## Mean nearest-neighbour distance and density in a set of crystals of two elements

Here we look at 10 crystals of two elements. Their mean nearest-neighbour distance and density were calculated with PBEsol in VASP and are given in the table. Note for the mean atomic mass: it comes from the formula alone, not from the calculations.

```json
[
  {"crystal": "AgMo3", "structure": "Cmmm", "mean nearest-neighbour distance (Å)": 2.69, "density (g/cm³)": 10.5, "mean atomic mass (u)": 99},
  {"crystal": "TiO2", "structure": "P1", "mean nearest-neighbour distance (Å)": 1.81, "density (g/cm³)": 1.8, "mean atomic mass (u)": 27},
  {"crystal": "ZrSi", "structure": "CsCl type", "mean nearest-neighbour distance (Å)": 2.84, "density (g/cm³)": 5.6, "mean atomic mass (u)": 60},
  {"crystal": "Si6Sn5", "structure": "C2/c", "mean nearest-neighbour distance (Å)": 2.59, "density (g/cm³)": 5.4, "mean atomic mass (u)": 69},
  {"crystal": "Zr3Al", "structure": "P6_3/mmc", "mean nearest-neighbour distance (Å)": 2.99, "density (g/cm³)": 6.1, "mean atomic mass (u)": 75},
  {"crystal": "Al5Rh", "structure": "I4/mcm", "mean nearest-neighbour distance (Å)": 2.56, "density (g/cm³)": 4.0, "mean atomic mass (u)": 40},
  {"crystal": "ZnSb2", "structure": "Pa-3", "mean nearest-neighbour distance (Å)": 2.74, "density (g/cm³)": 7.1, "mean atomic mass (u)": 103},
  {"crystal": "Mn3Ga", "structure": "P6_3/mmc", "mean nearest-neighbour distance (Å)": 2.45, "density (g/cm³)": 8.6, "mean atomic mass (u)": 59},
  {"crystal": "AgMo", "structure": "CsCl type", "mean nearest-neighbour distance (Å)": 2.75, "density (g/cm³)": 10.6, "mean atomic mass (u)": 102},
  {"crystal": "Rb2Te", "structure": "antifluorite", "mean nearest-neighbour distance (Å)": 3.65, "density (g/cm³)": 3.3, "mean atomic mass (u)": 100}
]
```

Rb2Te has the largest mean nearest-neighbour distance here, 3.65 Å, while TiO2 has the smallest mean nearest-neighbour distance, 1.81 Å. As a rule of thumb for this table, the mean atomic mass is higher in crystals whose mean nearest-neighbour distance is larger. ZrSi and AgMo3 go against this. Although ZrSi has the larger mean nearest-neighbour distance of the two, 2.84 Å against 2.69 Å, its mean atomic mass is lower, 60 u against 99 u.